For 19 crystals that contain titanium, we calculate the minimum direct gaps with G0W0@PBEsol, running the calculations in VASP, and collect the results in the table below. We take the structures as relaxed with r2SCAN and do not relax them again. The mean atomic mass does not come from the calculations. It follows directly from the chemical formula.

```
crystal             structure  mean atomic mass (u)  minimum direct gap (eV)
Ti3NiPt2Ge3             I-4m2                  90.0                    0.996
TiRuTe           half-Heusler                  92.2                    1.205
Ti2AlCuO6                  R3                  28.2                    1.959
CaTiSO2                P4/mmm                  30.4                    2.518
ZrTiPb2O6               Fm-3m                  64.9                    2.761
TiSiO4                   Cmmm                  23.3                    2.893
TiO2                 P4_2/mnm                  26.6                    3.265
BaTiO3       cubic perovskite                  46.6                    3.269
BaTi2SnO6                Amm2                  44.8                    3.585
SrTiO3       cubic perovskite                  36.7                    3.704
Ba2TiSiO6               Fm-3m                  44.7                    3.935
TiSi2GeO8                 P-1                  25.4                    3.936
CaTiO3       cubic perovskite                  27.2                    3.965
Ba2ZrTiO6               Fm-3m                  51.0                    3.978
TiO2                 I4_1/amd                  26.6                    4.042
Ba2HfTiO6               Fm-3m                  59.7                    4.074
Sr2TiO4                I4/mmm                  41.0                    4.134
Sr2HfTiO6               Fm-3m                  49.8                    4.314
Ba2TiSnO6               Fm-3m                  53.7                    4.804
```

Ba2TiSnO6 has the largest minimum direct gap in the table, 4.804 eV, while Ti3NiPt2Ge3 has the smallest, 0.996 eV. Knowing the minimum direct gap of a crystal here tells us little about its mean atomic mass. Swapping one element for its heavier neighbour in the same group lowers the minimum direct gap each time: CaTiO3 3.965 eV, SrTiO3 3.704 eV, BaTiO3 3.269 eV.

Whether every one of these crystals can be made is a question such calculations leave open. Some exist only on paper.